Listed below are the mean nearest-neighbour distance and band gap of 11 crystals of space group P-62m that contain nitrogen, as calculated with PBE+D3(BJ) in VASP 6.6.1.

```
crystal       mean nearest-neighbour distance (Å)  band gap (eV)
Ga3Se3N                                    2.0585           1.23
AlGa2B3As3N3                               1.8847           0.54
Al2GaB3As3N3                               1.8824           0.53
AlGa2B3P3N3                                1.8300           0.23
Al2GaB3P3N3                                1.8263           0.19
Ag4C2N3F3                                  1.6719           0.00
Au4C2N3F3                                  1.6650           0.00
Li4C2N3F3                                  1.5801           0.00
Cu4C2N3F3                                  1.5783           0.00
InB5N6                                     1.5182           3.10
ScB5N6                                     1.5081           2.39
```

If you sort the crystals by band gap, the mean nearest-neighbour distance does not rise or fall in any clear pattern. Going down the group in the series Cu4C2N3F3 1.5783 Å, Ag4C2N3F3 1.6719 Å, Au4C2N3F3 1.6650 Å, the mean nearest-neighbour distance does not change in one direction only. The band gaps here come from PBE+D3(BJ), which usually gives values below the measured ones.